For 7 crystals that contain lead, the band gaps were calculated with TASK in VASP 6.6.1. The values are given below. Geometries: relaxed earlier with r2SCAN+rVV10. The mean atomic mass is not a calculated result. It follows from the formula.

```json
[
  {"crystal": "PbO (Pbcm)", "band gap (eV)": 3.39, "mean atomic mass (u)": 111.6},
  {"crystal": "PbO (P6_3mc)", "band gap (eV)": 2.81, "mean atomic mass (u)": 111.6},
  {"crystal": "PbS (P4/nmm)", "band gap (eV)": 1.45, "mean atomic mass (u)": 119.6},
  {"crystal": "Pb2TeSe (Pmn2_1)", "band gap (eV)": 1.42, "mean atomic mass (u)": 155.2},
  {"crystal": "PbS (rock salt)", "band gap (eV)": 1.44, "mean atomic mass (u)": 119.6},
  {"crystal": "PbSe (P4/nmm)", "band gap (eV)": 0.98, "mean atomic mass (u)": 143.1},
  {"crystal": "PbO (P4/nmm)", "band gap (eV)": 2.46, "mean atomic mass (u)": 111.6}
]
```

The band gap ranges from 0.98 eV for PbSe to 3.39 eV for PbO (Pbcm). Crystals with a larger band gap mostly have a lower mean atomic mass. An exception is Pb2TeSe: its band gap is larger than that of PbSe (1.42 eV against 0.98 eV), yet its mean atomic mass is higher (155.2 u against 143.1 u). The band gap of Pb2TeSe (1.42 eV) is close to that of PbS (rock salt) (1.44 eV). Their mean atomic masses, 155.2 u and 119.6 u, differ clearly. The 3 crystals that contain oxygen have a mean band gap of 2.89 eV, the others one of 1.32 eV. PbO (P4/nmm) 2.46 eV, PbS (P4/nmm) 1.45 eV, PbSe 0.98 eV: one element moves down its group of the periodic table, and the band gap decreases each time.